For 14 crystals of three elements, the density, formation energy and volume per atom were calculated with SevenNet-0 in SevenNet and are given below. Unlike the other columns, the mean atomic mass does not come from the calculations but from the formula.

<table>
<tr><th>crystal</th><th>density (g/cm³)</th><th>formation energy (eV/atom)</th><th>volume per atom (Å³)</th><th>mean atomic mass (u)</th></tr>
<tr><td>Sc3GaO6 (R3)</td><td>4.352</td><td>-3.1239</td><td>11.5</td><td>30.06</td></tr>
<tr><td>Zr2GeO6 (C222)</td><td>2.798</td><td>-2.6248</td><td>23.1</td><td>39.01</td></tr>
<tr><td>HfGeO3 (cubic perovskite)</td><td>7.269</td><td>-2.1708</td><td>13.7</td><td>59.82</td></tr>
<tr><td>Li2IrO3 (C2/m)</td><td>5.312</td><td>-1.1117</td><td>13.2</td><td>42.35</td></tr>
<tr><td>Si5GeN8 (Pm)</td><td>3.526</td><td>-0.9732</td><td>10.9</td><td>23.22</td></tr>
<tr><td>LiGaSe2 (I-42d)</td><td>4.016</td><td>-0.9157</td><td>24.3</td><td>58.65</td></tr>
<tr><td>ZrReSi (P-62m)</td><td>10.345</td><td>-0.7636</td><td>16.3</td><td>101.84</td></tr>
<tr><td>Ta2NbC3 (I4/mmm)</td><td>12.005</td><td>-0.6072</td><td>11.3</td><td>81.81</td></tr>
<tr><td>Cd3HgS4 (P3m1)</td><td>5.218</td><td>-0.5110</td><td>26.5</td><td>83.26</td></tr>
<tr><td>Al2GaAs3 (P3m1)</td><td>4.088</td><td>-0.4514</td><td>23.6</td><td>58.08</td></tr>
<tr><td>Fe2Co3Pt3 (R-3m)</td><td>13.915</td><td>-0.1046</td><td>13.0</td><td>109.22</td></tr>
<tr><td>Fe2Co3Ni3 (P-4m2)</td><td>8.677</td><td>-0.0150</td><td>11.1</td><td>58.07</td></tr>
<tr><td>Co3Cu3Sn2 (Pmm2)</td><td>9.297</td><td>0.0551</td><td>13.5</td><td>75.61</td></tr>
<tr><td>CdFeCo2 (Heusler)</td><td>8.997</td><td>0.2134</td><td>13.2</td><td>71.53</td></tr>
</table>

A higher density mostly goes with a higher mean atomic mass. Li2IrO3 and LiGaSe2 do not follow this: Li2IrO3 has the higher density (5.312 g/cm³ against 4.016 g/cm³), but its mean atomic mass is lower (42.35 u against 58.65 u). Volume per atom: 24.3 Å³ for LiGaSe2, 13.2 Å³ for Li2IrO3. This difference is large enough that LiGaSe2 is less dense even though its atoms are heavier. Li2IrO3 and Cd3HgS4 are close in density, at 5.312 g/cm³ and 5.218 g/cm³, yet their mean atomic mass differs markedly, 42.35 u for Li2IrO3 and 83.26 u for Cd3HgS4. The mean density is 10.221 g/cm³ for the 4 crystals that contain cobalt and 5.893 g/cm³ for all others.